**Table of maximum atomic spin moment and density of states near the Fermi level for point defects in crystals that contain iron**

Below are maximum atomic spin moment and density of states near the Fermi level for 14 point defects in crystals that contain iron. Every value comes from r2SCAN calculations done in the unnamed code. Structures were relaxed beforehand with PBEsol.

\begin{tabular}{lrrrr}
\hline
crystal & crystal structure & defect & max. spin moment of an atom (μB) & DOS within 0.4 eV of the Fermi level (states/eV per atom) \\
\hline
Fe3Sn & Fm-3m & Fe-on-Sn antisite, cell of 32 atoms & 2.84 & 0.691 \\
KLaTaFeO6 & P4mm & O vacancy (site 2 of 4), cell of 29 atoms & 3.58 & 0.173 \\
FeGe & P2\_13 & Mn-doped, cell of 32 atoms & 2.70 & 0.680 \\
Fe7Co4Ni3 & P4/mmm & 14.3\% Cu & 3.08 & 0.642 \\
FeNiB2 & I-4m2 & O interstitial, cell of 33 atoms & 1.54 & 0.413 \\
BaFe2As2 & I4/mmm & Zn-doped, cell of 25 atoms & 2.48 & 0.701 \\
Fe8CoNi7 & P2/m & 14.3\% Cu & 2.89 & 0.604 \\
FeNi & P4/mmm & Mn-doped, cell of 32 atoms & 3.34 & 0.570 \\
Zr2GaFe3 & P6\_3/mmc & Zn-doped, cell of 36 atoms & 2.04 & 0.654 \\
FeCoNi6 & P4/mmm & Co-on-Ni antisite (next to 4 Fe and 8 Ni), cell of 32 atoms & 3.12 & 0.793 \\
MgHfFe2Re2 & Pm & Re vacancy (site 3 of 4), cell of 35 atoms & 2.27 & 0.729 \\
Fe2B & I4/mcm & Fe-on-B antisite, cell of 24 atoms & 2.28 & 0.578 \\
Fe6CoPt & R-3m & Fe vacancy (next to 3 Co, 10 Fe and 1 Pt), cell of 31 atoms & 3.00 & 0.464 \\
Mn3Fe3Co2 & P-4m2 & Ag-doped, cell of 32 atoms & 3.28 & 0.690 \\
\hline
\end{tabular}

Of all entries, the O vacancy in KLaTaFeO6 comes out with the largest maximum atomic spin moment (3.58 μB) and the O interstitial in FeNiB2 with the smallest maximum atomic spin moment (1.54 μB). Knowing the density of states near the Fermi level of a crystal here says little about its maximum atomic spin moment. The 5 crystals that contain cobalt have a mean maximum atomic spin moment of 3.07 μB, against 2.56 μB for the rest.